Crystals of space group P2/c compared by lattice parameter c, Debye temperature and lattice parameter b

This section collects lattice parameter c, Debye temperature and lattice parameter b for 12 crystals of space group P2/c. The values are results of PBEsol calculations carried out with the unnamed plane-wave code.

<table>
<tr><th>crystal</th><th>c (Å)</th><th>elastic Debye temperature (K)</th><th>b (Å)</th></tr>
<tr><td>NbGaO4</td><td>4.9488</td><td>553.57</td><td>5.572</td></tr>
<tr><td>ScNbO4</td><td>5.0720</td><td>542.60</td><td>5.665</td></tr>
<tr><td>AlGaCu2O4</td><td>5.0356</td><td>540.79</td><td>5.831</td></tr>
<tr><td>YNbO4</td><td>5.2826</td><td>509.51</td><td>5.396</td></tr>
<tr><td>TaGaO4</td><td>4.9660</td><td>499.73</td><td>5.575</td></tr>
<tr><td>ScTaO4</td><td>5.0935</td><td>482.50</td><td>5.670</td></tr>
<tr><td>LuNbO4</td><td>5.2238</td><td>431.37</td><td>5.331</td></tr>
<tr><td>TaInO4</td><td>5.1613</td><td>426.78</td><td>5.802</td></tr>
<tr><td>NbBiO4</td><td>5.3633</td><td>378.87</td><td>5.593</td></tr>
<tr><td>NbTlO4</td><td>5.2123</td><td>349.59</td><td>5.904</td></tr>
<tr><td>MgWS4</td><td>5.9537</td><td>242.14</td><td>7.149</td></tr>
<tr><td>MgWSe4</td><td>6.2618</td><td>200.41</td><td>7.591</td></tr>
</table>

There is a general tendency for the Debye temperature to be lower in crystals whose lattice parameter c is larger. Against this trend, YNbO4 has a larger lattice parameter c than TaInO4 (5.2826 Å versus 5.1613 Å), and still the Debye temperature of YNbO4 is higher: 509.51 K against 426.78 K. Among these crystals, NbGaO4 has the highest Debye temperature (553.57 K), while MgWSe4 has the lowest (200.41 K). Among the entries, 3 contain gallium. Their mean Debye temperature is 531.36 K, compared with 395.97 K for the rest.